This page gathers densities of states near the Fermi level for 9 crystals that contain carbon. None of these numbers are measured. They come from LDA calculations run in GPAW. We did not relax the structures with the same method. They had already been relaxed with PBEsol. The mean atomic mass does not come out of the calculations but follows from the chemical formula.

| crystal | structure | DOS within 0.2 eV of the Fermi level (states/eV per atom) | mean atomic mass (u) |
|---|---|---|---|
| ZrSi3Ge3C | Pmm2 | 0.173 | 50.7 |
| Si2C | Imma | 0.280 | 22.7 |
| Ti2InC | P6_3/mmc | 0.311 | 55.6 |
| TiTa2C3 | I4/mmm | 0.317 | 74.3 |
| GeSnPbC | P3m1 | 0.360 | 102.6 |
| Hg4CI4 | I4/mmm | 0.414 | 146.9 |
| TiVMoC2 | R3m | 0.416 | 43.8 |
| CdSiCS | P3m1 | 0.421 | 46.1 |
| LuNi2B2C | I4/mmm | 0.486 | 54.3 |

Knowing the density of states near the Fermi level of one of these crystals tells you little about its mean atomic mass.